The following table gives the density, formation energy, band gap and mean nearest-neighbour distance of 8 crystals of space group C2/m that contain oxygen. The values are results of rev-vdW-DF2 calculations carried out in VASP.

| crystal | density (g/cm³) | formation energy (eV/atom) | band gap (eV) | mean nearest-neighbour distance (Å) |
|---|---|---|---|---|
| FeC2N2O2 | 2.735 | -0.37 | 0.000 | 1.3076 |
| PdP6H12O4 | 2.024 | -0.44 | 0.000 | 1.4815 |
| Si6GeSnO16 | 4.913 | -2.53 | 3.306 | 1.8006 |
| Ge2OF2 | 4.076 | -1.85 | 3.252 | 1.9372 |
| Cu3GeO4 | 5.492 | -0.72 | 0.000 | 1.9519 |
| MnGeO2 | 5.428 | -1.18 | 0.000 | 2.0553 |
| Sn2OF2 | 5.184 | -2.01 | 2.437 | 2.1363 |
| Pb2OF2 | 7.624 | -1.93 | 2.871 | 2.2534 |

Sorting the table by band gap shows the formation energy decreasing for the most part. An exception is Ge2OF2: its band gap is larger than that of Sn2OF2 (3.252 eV against 2.437 eV), yet its formation energy is higher (-1.85 eV/atom against -2.01 eV/atom).